**Calculated lattice thermal conductivities at 300 K for crystals of two elements**

The table gives lattice thermal conductivities at 300 K for 15 crystals of two elements, calculated with r2SCAN in the unnamed code. The mean atomic mass is not a calculated result but follows from the formula.

| crystal | structure | lattice thermal conductivity at 300 K (W/(m K)) | mean atomic mass (u) |
|---|---|---|---|
| Al2O3 | Cmc2_1 | 32.9 | 20.39 |
| Al2O3 | C2/m | 38.0 | 20.39 |
| CaF2 | Pnma | 2.9 | 26.02 |
| CaF2 | rutile | 8.1 | 26.02 |
| Ga2O3 | C2/m | 17.6 | 37.49 |
| ZrO2 | Pca2_1 | 8.8 | 41.07 |
| CuP2 | P2_1/c | 2.9 | 41.83 |
| SiGe | P-6m2 | 45.8 | 50.36 |
| AgP2 | P2_1/c | 1.3 | 56.61 |
| HfO2 | Pca2_1 | 11.3 | 70.16 |
| InP | P4_2/mnm | 26.8 | 72.90 |
| AuP2 | P2_1/c | 3.0 | 86.31 |
| InAs | zinc blende | 27.3 | 94.87 |
| InSb | wurtzite | 13.5 | 118.29 |
| CdTe | zinc blende | 6.5 | 120.00 |

At the ends of the lattice thermal conductivity at 300 K range stand AgP2, with 1.3 W/(m K), and SiGe, with 45.8 W/(m K). The table shows no clear tendency connecting lattice thermal conductivity at 300 K with mean atomic mass.